Volume per atom and maximum zone-centre phonon frequency without LO shift for a set of crystals of space group P-4m2

Each of the 11 crystals of space group P-4m2 in the table was calculated with PET-OMat-S using UPET, and the columns give their volume per atom and maximum zone-centre phonon frequency without LO shift.

| crystal | volume per atom (Å³) | max. phonon at Γ, no LO shift (cm⁻¹) |
|---|---|---|
| NaCdCuTe2 | 29.1 | 223.8 |
| FeNi3PtRu3 | 12.7 | 243.4 |
| Hg4TeSeS2 | 30.3 | 218.8 |
| WSnS4 | 21.3 | 410.8 |
| Cu3Ag3N2 | 17.0 | 693.3 |
| GaInP2 | 23.6 | 324.8 |
| HfMoS4 | 19.0 | 370.4 |
| ZnPbS2 | 27.3 | 266.6 |
| Pt2WMo5 | 15.7 | 252.2 |
| Mn3In2Re3C2 | 13.5 | 681.3 |
| Ni3Pt3Pb2 | 15.8 | 176.5 |

For these crystals, the maximum zone-centre phonon frequency without LO shift and the volume per atom appear to be unrelated.